The defect formation energy and maximum shift of a host atom of the 11 antimony interstitials in crystals that contain antimony in the following table are calculated values, obtained with PET-MAD-S 1.6 as implemented in UPET.

| crystal | crystal structure | defect | defect formation energy (eV) | max. shift of a host atom (Å) |
|---|---|---|---|---|
| AlGa2SbAs2 | P3m1 | Sb interstitial, cell of 25 atoms | 4.02 | 2.46 |
| PtSb | NiAs type | Sb interstitial, cell of 33 atoms | 3.33 | 2.25 |
| GaAlSb2 | Cm | Sb interstitial, cell of 37 atoms | 2.89 | 2.09 |
| AlGa2InSb4 | R3m | Sb interstitial, cell of 33 atoms | 2.98 | 2.09 |
| GaInSbAs | R3m | Sb interstitial, cell of 29 atoms | 2.29 | 2.02 |
| Ga2InSb2As | P3m1 | Sb interstitial, cell of 25 atoms | 3.45 | 1.94 |
| InB4Sb4P | I-4 | Sb interstitial, cell of 31 atoms | 5.31 | 1.74 |
| GaInSb2 | R3m | Sb interstitial, cell of 29 atoms | 2.43 | 1.51 |
| LiSb | P4/mmm | Sb interstitial, cell of 33 atoms | 2.60 | 0.96 |
| AlGa2BSb4 | R3m | Sb interstitial, cell of 33 atoms | 3.09 | 0.82 |
| YSb | rock salt | Sb interstitial, cell of 33 atoms | 7.33 | 0.29 |

Of all the crystals in the table, the Sb interstitial in YSb shows the highest defect formation energy (7.33 eV) and the Sb interstitial in GaInSbAs the lowest (2.29 eV). No evident connection between the defect formation energy and the maximum shift of a host atom emerges from these data.